For 15 point defects in crystals that contain titanium, the table gives the defect formation energy and maximum shift of a host atom as calculated with PBEsol in Quantum ESPRESSO.

\begin{tabular}{lrrrr}
\hline
crystal & crystal structure & defect & defect formation energy (eV) & max. shift of a host atom (Å) \\
\hline
Mg2Ti3O8 & P6\_3mc & Mg vacancy (4-fold site), cell of 25 atoms & 8.36 & 0.18 \\
TiTaC2 & R-3m & Ti vacancy, cell of 27 atoms & 6.81 & 0.08 \\
MgTiO3 & C2/m & O vacancy (5-fold site), cell of 29 atoms & 6.07 & 0.10 \\
Zr2HfTiO8 & Cm & O vacancy (site 7 of 8), cell of 35 atoms & 6.07 & 0.09 \\
Zr2HfTiN4 & R3m & B interstitial, cell of 33 atoms & 4.25 & 0.47 \\
Hf2Ti2NbN5 & Cm & Ti vacancy (site 2 of 2), cell of 29 atoms & 2.88 & 0.13 \\
BaTi2PbO6 & I4mm & Ti interstitial, cell of 31 atoms & 2.48 & 0.51 \\
TiMo7N8 & P3m1 & N vacancy (site 2 of 4), cell of 31 atoms & 2.24 & 0.07 \\
Ti2CrN3 & P-3m1 & N vacancy (next to 3 Cr and 3 Ti), cell of 23 atoms & 1.94 & 0.06 \\
Ti3CN2 & P-3m1 & H interstitial, cell of 49 atoms & 1.36 & 0.10 \\
ZrTiN2 & R-3m & O interstitial, cell of 29 atoms & 0.63 & 0.28 \\
TiSi & Cmmm & Si-on-Ti antisite, +0.8\% biaxial strain in the (010) plane, cell of 32 atoms & -0.09 & 0.23 \\
HfTiSi4 & Amm2 & Ti-on-Si antisite (site 1 of 4), cell of 30 atoms & -0.13 & 0.18 \\
ZrTi2N3 & I4/mmm & Ti-on-Zr antisite, cell of 30 atoms & -0.15 & 0.06 \\
TiSn3S8 & R-3m & Sn interstitial, cell of 25 atoms & -0.84 & 0.30 \\
\hline
\end{tabular}

The maximum shift of a host atom does not follow the defect formation energy in any recognisable way within this table.

All defects are taken as neutral. Their energies are given for atoms exchanged with the pure elements.